Minimum direct gap and electron affinity of films with (11-20) faces

The following table gathers 8 films with (11-20) faces, together with their minimum direct gap and electron affinity as calculated at the BLYP level in SIESTA.

| crystal | crystal structure | film | minimum direct gap (eV) | electron affinity (eV) |
|---|---|---|---|---|
| HgCdTe2(11-20) | – | 9 Å, Te at the surface | 0.91 | 3.822 |
| CdHgTeSe(11-20) | – | 9 Å, Se at the surface | 0.77 | 4.294 |
| Al2PN(11-20) | P3m1 | 8.7 Å | 1.11 | 3.624 |
| Li4CdP2(11-20) | R-3m | 4.4 Å | 1.47 | 1.940 |
| CdHgTeS(11-20) | – | 9 Å, S at the surface | 0.69 | 4.409 |
| Cd2SeS(11-20) | – | 8 Å, Se at the surface | 1.80 | 3.884 |
| WO3(11-20) | P6/mmm | 8.6 Å | 0.70 | 6.031 |
| Cd2TeS(11-20) | – | 8 Å, Te at the surface | 1.83 | 3.508 |

Of all the crystals here, WO3(11-20) has the largest electron affinity (6.031 eV), while Li4CdP2(11-20) has the smallest (1.940 eV). Crystals with a larger electron affinity tend to have a smaller minimum direct gap. You can see an exception in Cd2SeS(11-20) and Al2PN(11-20): Cd2SeS(11-20) has the larger electron affinity of the two, 3.884 eV compared with 3.624 eV, and still its minimum direct gap (1.80 eV) is larger than that of Al2PN(11-20) (1.11 eV). With electron affinities of 3.822 eV and 3.884 eV, HgCdTe2(11-20) and Cd2SeS(11-20) are practically alike in this respect, but their minimum direct gaps of 0.91 eV and 1.80 eV are clearly apart.